# Computed formation energy, Fermi velocity and volume per atom for crystals of two elements

All formation energy, Fermi velocity and volume per atom values for the 6 crystals of two elements below were calculated in Quantum ESPRESSO 7.5 at the BLYP level.

\begin{tabular}{lrrr}
\hline
crystal & formation energy (eV/atom) & mean Fermi velocity (×10⁵ m/s) & volume per atom (Å³) \\
\hline
VB2 (P6/mmm) & -0.62 & 4.44 & 8.10 \\
VN (rock salt) & -0.92 & 3.92 & 9.07 \\
TiC (rock salt) & -0.97 & 5.59 & 10.52 \\
HfN (rock salt) & -1.65 & 10.31 & 12.09 \\
TiN (rock salt) & -1.68 & 6.55 & 9.92 \\
ZrN (rock salt) & -1.70 & 9.62 & 12.59 \\
\hline
\end{tabular}

The volume per atom and the Fermi velocity tend to rise together: where the volume per atom is larger, the Fermi velocity is mostly higher too. The tendency does not hold for every pair. VN has the larger volume per atom (9.07 Å³ against 8.10 Å³ for VB2), yet its Fermi velocity of 3.92 ×10⁵ m/s is lower than that of VB2, at 4.44 ×10⁵ m/s.